Ionisation energy, band gap and electron affinity of sheets that contain bismuth

This table collects ionisation energy, band gap and electron affinity for 7 sheets that contain bismuth, each calculated with LDA in GPAW. Geometries come from a prior relaxation with PBE+D3(BJ).

\begin{tabular}{lrrrr}
\hline
crystal & form & ionisation energy (eV) & band gap (eV) & electron affinity (eV) \\
\hline
MnBi2Te4 & parallel, Te over a deeper Te & 4.79 & 0.3 & 4.52 \\
BiSbTe3 & turned 180°, Te over a deeper Te & 5.07 & 0.5 & 4.62 \\
BiSbTeSe2 & turned 180°, Se over Sb & 5.55 & 0.5 & 5.04 \\
BiSbSe3 & parallel, Se over Se & 5.71 & 0.4 & 5.31 \\
BiSbS3 & parallel, S over S & 6.03 & 0.7 & 5.35 \\
Bi4Se5S & 2 layers & 5.83 & 0.4 & 5.42 \\
Bi2S3 & parallel, S over Bi & 6.29 & 0.7 & 5.62 \\
\hline
\end{tabular}

As a rule, the entries with a larger electron affinity are also those with a higher ionisation energy. Compare Bi4Se5S with BiSbS3. Bi4Se5S has the larger electron affinity, 5.42 eV against 5.35 eV, and still its ionisation energy of 5.83 eV is lower than the 6.03 eV of BiSbS3.